GPAW 26.7.0 calculations with rSCAN provided the volume per atom and formation energy of the 7 crystals that contain lanthanum in the table. The mean atomic mass is not a result of the calculations. It follows from the chemical formula.

```
crystal            volume per atom (Å³)  mean atomic mass (u)  formation energy (eV/atom)
LaYBe3As4 (P-6m2)                23.084                 61.62                     -0.6956
LaHg (CsCl type)                 29.913                169.75                     -0.5612
LaAl6 (Pm-3m)                    31.397                 42.97                      0.4454
LaYGa2O6 (R32)                   11.511                 46.33                     -2.9519
LaMg (CsCl type)                 31.564                 81.61                     -0.1306
LaScNb2O8 (I-4)                  12.417                 41.47                     -3.3656
LaScTaNbO8 (I-4)                 12.421                 48.81                     -3.3903
```

The volume per atom ranges from 11.511 Å³ for LaYGa2O6 to 31.564 Å³ for LaMg. The formation energy and the volume per atom tend to increase together across the table. Although LaYGa2O6 has a higher formation energy than LaScTaNbO8 (-2.9519 eV/atom and -3.3903 eV/atom), its volume per atom of 11.511 Å³ is smaller than the 12.421 Å³ of LaScTaNbO8. Among the crystals, the 3 that contain oxygen average 12.116 Å³ in volume per atom, against 28.989 Å³ for the remainder.